The table lists density, effective electron mass and volume per atom for 13 crystals of space group P2_1/c. All values were calculated with r2SCAN+D3(BJ) in VASP.

| crystal | density (g/cm³) | electron mass (mₑ) | volume per atom (Å³) |
|---|---|---|---|
| ZnSnN2 | 6.28 | 0.08 | 14.018 |
| SbTeI | 5.50 | 0.23 | 37.852 |
| GeSeS | 3.92 | 0.64 | 25.927 |
| BiBr3 | 5.22 | 0.67 | 35.691 |
| SiBr4 | 3.46 | 0.73 | 33.418 |
| SnBr4 | 4.00 | 0.73 | 36.352 |
| CuTe2I | 5.90 | 0.76 | 31.372 |
| AsS | 3.56 | 0.83 | 24.918 |
| Se3Cl2 | 3.90 | 0.95 | 26.182 |
| P2Se3 | 3.94 | 0.97 | 25.194 |
| GeBr4 | 3.81 | 1.01 | 34.221 |
| H3CF | 1.33 | 1.04 | 8.494 |
| H3CBr | 2.37 | 1.19 | 13.294 |

A higher density mostly goes with a smaller effective electron mass here. Compare P2Se3 (density 3.94 g/cm³, effective electron mass 0.97 mₑ) with SiBr4 (density 3.46 g/cm³, effective electron mass 0.73 mₑ). P2Se3 has the higher density, yet the larger effective electron mass. One more exception concerns CuTe2I and GeSeS. The density is higher for CuTe2I (5.90 g/cm³) than for GeSeS (3.92 g/cm³), while the effective electron mass of CuTe2I (0.76 mₑ) is larger than that of GeSeS (0.64 mₑ). For the series SiBr4 0.73 mₑ, GeBr4 1.01 mₑ, SnBr4 0.73 mₑ, one element moves down its group each time. The effective electron mass changes direction along the way.